## Maximum zone-centre phonon frequency without LO shift and mean nearest-neighbour distance of crystals of three elements

For 12 crystals of three elements, we calculate the maximum zone-centre phonon frequency without LO shift and mean nearest-neighbour distance with PBE, running the calculations in VASP, and collect the results in the table below.

```
crystal   structure  max. phonon at Γ, no LO shift (cm⁻¹)  mean nearest-neighbour distance (Å)
MgInSn2     Heusler                                135.42                                3.241
Pb3Se2S       P-3m1                                192.01                                3.061
Cu2AuBi       F-43m                                 87.79                                2.886
BaMgS2         R-3m                                256.62                                2.843
Cd5TeSe4      I-4m2                                182.36                                2.709
MoSiGe         I4mm                                348.63                                2.637
MnNi2P      Heusler                                238.58                                2.466
SrCaF4       P4/mmm                                361.51                                2.437
Si14GePb      P-42m                                476.31                                2.396
NaGdO2     I4_1/amd                                393.90                                2.343
Ce2ZrO6       P-3m1                                543.86                                2.266
Si8GeC         Imm2                                546.37                                2.265
```

- Sort the crystals by maximum zone-centre phonon frequency without LO shift, and their mean nearest-neighbour distances mostly run the other way.
- Compare MgInSn2 with Cu2AuBi. The maximum zone-centre phonon frequency without LO shift is higher for MgInSn2, 135.42 cm⁻¹ against 87.79 cm⁻¹, and still the mean nearest-neighbour distance of MgInSn2 is larger: 3.241 Å against 2.886 Å.
- Between Si8GeC, at 2.265 Å, and MgInSn2, at 3.241 Å, lie the mean nearest-neighbour distances of all the other crystals.